With VASP 6.6.1, the mean nearest-neighbour distance and minimum direct gap were computed at the PBE level for 16 crystals of three elements, which are collected in the following table.

\begin{tabular}{lrrr}
\hline
crystal & structure & mean nearest-neighbour distance (Å) & minimum direct gap (eV) \\
\hline
CsAsF6 & R-3 & 1.956 & 5.23 \\
MgAl2O4 & Pnma & 1.871 & 4.70 \\
KAlH4 & I-4m2 & 1.834 & 4.08 \\
SrSeO4 & F-43m & 1.913 & 2.94 \\
TaBi3O7 & P-1 & 2.088 & 2.65 \\
Al2Ga3N5 & I-4m2 & 1.937 & 2.30 \\
Li4IN & R-3m & 2.169 & 1.88 \\
Li4PH & I4\_1/a & 1.984 & 1.67 \\
Lu2InN3 & Immm & 2.349 & 1.59 \\
MgSiN2 & P3m1 & 1.793 & 1.46 \\
BiFeO3 & R3c & 2.026 & 1.04 \\
Al3Ga2As5 & I-4m2 & 2.483 & 0.99 \\
HfSn3S8 & R-3m & 2.585 & 0.80 \\
Mg3AsP & Cmme & 2.624 & 0.67 \\
RhAgO2 & R-3m & 2.076 & 0.66 \\
Ga4As3P & Amm2 & 2.439 & 0.44 \\
\hline
\end{tabular}

At the upper end of the range of mean nearest-neighbour distance lies Mg3AsP with 2.624 Å. At the lower end lies MgSiN2 with 1.793 Å. For most crystals in the table, a larger mean nearest-neighbour distance is accompanied by a smaller minimum direct gap. An exception to this tendency is CsAsF6: its mean nearest-neighbour distance is larger than that of MgSiN2 (1.956 Å against 1.793 Å), yet its minimum direct gap is larger (5.23 eV against 1.46 eV). Although the mean nearest-neighbour distance is almost equal for CsAsF6 and Al2Ga3N5, at 1.956 Å and 1.937 Å, the minimum direct gap differs markedly: 5.23 eV for CsAsF6 against 2.30 eV for Al2Ga3N5.